**Change in volume per atom and distance to the site's neighbours for point defects in crystals that contain tellurium**

Covered here: 14 point defects in crystals that contain tellurium, each with its change in volume per atom and distance to the site's neighbours as calculated by PET-OMat-S+D3(BJ) in UPET 0.3.1.

```
crystal      crystal structure                                          defect  change in volume (%)  mean distance to neighbours (Å)
Bi3Sb3Te8Se                 Cm                      As-doped, cell of 30 atoms                 -1.36                           2.9832
Bi2Te3                    R-3m                      Ge-doped, cell of 35 atoms                 -1.19                           3.0854
Zn3HgTe4                  Amm2                                          25% Sb                 -1.16                           2.6773
LaBiTe2O                P4/nmm                      Se-doped, cell of 30 atoms                 -0.94                           2.6609
In2Te5                  Cmc2_1                                        12.5% Sn                 -0.62                           2.9934
WMoTe2Se2                 P3m1                       V-doped, cell of 24 atoms                 -0.61                           2.5890
BiAsTe2Se                  R3m                                         14.3% P                 -0.51                           2.8287
Ga2TeSe                   P3m1                                        3.12% Zn                 -0.49                           2.5672
Te                      P3_121                      Bi-doped, cell of 27 atoms                 -0.28                           3.0304
ZnTe                  wurtzite  25% Ga, +1% biaxial strain in the (0001) plane                 -0.25                           2.6692
Mo4Te3SeS4                  Cm                      Nb-doped, cell of 24 atoms                  0.26                           2.5049
InCuTe2                  I-42d                                        12.5% Bi                  0.50                           2.7531
Ga4TeSe3                  P3m1                      Br-doped, cell of 48 atoms                  0.77                           2.7026
CdTe               zinc blende                      Sr-doped, cell of 32 atoms                  2.39                           3.1395
```

Among all entries, Sr-doped CdTe shows the largest distance to the site's neighbours (3.1395 Å) and Nb-doped Mo4Te3SeS4 the smallest (2.5049 Å). Sorted by change in volume per atom, the crystals fall in no recognizable order of distance to the site's neighbours.